**Crystals that contain selenium: band gaps**

Here we have 14 crystals that contain selenium, and the table gives their band gaps as we calculate them with HSE06 in the unnamed code. We don't relax the structures in these runs. That step uses PBE+D3(BJ), a different method, and happens first. Unlike the other columns, the mean atomic mass follows from the formula rather than from the calculations.

\begin{tabular}{lrrr}
\hline
crystal & structure & mean atomic mass (u) & band gap (eV) \\
\hline
NbWSeS3 & P3m1 & 75 & 0.0 \\
GaSe & P-6m2 & 74 & 1.7 \\
VPtSe3S & P3m1 & 86 & 0.0 \\
Re2W2Se5S3 & P3m1 & 103 & 0.0 \\
TaNbW2Se4S4 & P-6m2 & 90 & 0.0 \\
GeSnSe2S2 & P2\_1/m & 69 & 1.0 \\
ZrSeS & P3m1 & 67 & 1.1 \\
Zr3Se4S2 & P-3m1 & 73 & 0.8 \\
Al2TeSe & P-6m2 & 65 & 1.4 \\
ReSeS & P-6m2 & 99 & 0.0 \\
BiSbTe2Se & R3m & 133 & 0.3 \\
Ta2Se3S & P3m1 & 105 & 0.0 \\
Al2SeS2 & P-3m1 & 39 & 1.3 \\
Mo2Se3S & P-6m2 & 77 & 0.9 \\
\hline
\end{tabular}

Band gap and mean atomic mass tend to pull in opposite directions here: a larger band gap usually comes with a lower mean atomic mass. Compare BiSbTe2Se with NbWSeS3. With 0.3 eV against 0.0 eV, BiSbTe2Se has the larger band gap, yet its mean atomic mass of 133 u comes out higher than the 75 u we find for NbWSeS3. Among these crystals, 3 contain tungsten. Their band gap averages 0.0 eV, compared with 0.8 eV for the others.